Here we turn to 9 gallium-doped crystals that contain antimony, whose gap between filled and empty levels and distance to the site's neighbours were calculated with r2SCAN. All calculations were made in VASP, and the table below sets out the results.

| crystal | crystal structure | defect | gap between filled and empty levels (eV) | mean distance to neighbours (Å) |
|---|---|---|---|---|
| Mg3Sb2 | P-3m1 | Ga-doped, cell of 45 atoms | 0.000 | 2.95 |
| AlIn3Sb2P2 | Cm | Ga-doped, cell of 32 atoms | 0.256 | 2.53 |
| Al3BiSbAs | P3m1 | Ga-doped, cell of 24 atoms | 0.291 | 2.60 |
| AlInSbAs | R3m | Ga-doped, cell of 28 atoms | 0.377 | 2.60 |
| AlIn2Sb3 | I-4m2 | Ga-doped, cell of 30 atoms | 0.483 | 2.70 |
| Al7Sb3As4 | R3m | Ga-doped, cell of 42 atoms | 0.780 | 2.51 |
| Al2InSbAs2 | Imm2 | Ga-doped, cell of 30 atoms | 0.837 | 2.50 |
| Al4SbP3 | Cm | Ga-doped, cell of 32 atoms | 0.989 | 2.43 |
| BaAl2Sb2O7 | R32 | Ga-doped, cell of 48 atoms | 3.733 | 1.84 |

Crystals with a larger gap between filled and empty levels tend to have a smaller distance to the site's neighbours, though the rule is not without exceptions. One departure from the rule is found in Ga-doped AlIn2Sb3, whose gap between filled and empty levels of 0.483 eV is larger than the 0.256 eV of Ga-doped AlIn3Sb2P2, while its distance to the site's neighbours of 2.70 Å is larger than the 2.53 Å of Ga-doped AlIn3Sb2P2. Of all the crystals in the table, Ga-doped BaAl2Sb2O7 has the largest gap between filled and empty levels, 3.733 eV, and Ga-doped Mg3Sb2 the smallest, 0.000 eV.